The data set covers 7 crystals of four elements. For each of them the elastic constant C12 and longitudinal speed of sound were calculated in VASP with PBEsol, and the results are listed in the table.

| crystal | structure | C12 (GPa) | longitudinal speed of sound (km/s) |
|---|---|---|---|
| AlGa2InAs4 | I-42m | 48.82 | 4.796 |
| K2ZnCdP2 | P-6m2 | 40.92 | 4.490 |
| Mg4ZrSnO8 | F-43m | 125.93 | 7.211 |
| In4GeP2Te | I-42m | 42.66 | 4.026 |
| LuAlIn2O6 | R3 | 157.39 | 6.052 |
| Al3CoNiRu | P3m1 | 127.25 | 6.893 |
| Cd2HgSe2S | I-4m2 | 35.34 | 3.478 |

The longitudinal speed of sound is highest for Mg4ZrSnO8, with 7.211 km/s, and lowest for Cd2HgSe2S, with 3.478 km/s. Looking at the elastic constant C12 and the longitudinal speed of sound side by side, the two tend to increase together: a higher elastic constant C12 mostly comes with a higher longitudinal speed of sound. An example that runs the other way is LuAlIn2O6, whose elastic constant C12 of 157.39 GPa is higher than the 125.93 GPa of Mg4ZrSnO8, while its longitudinal speed of sound, 6.052 km/s, is lower than the 7.211 km/s found for Mg4ZrSnO8.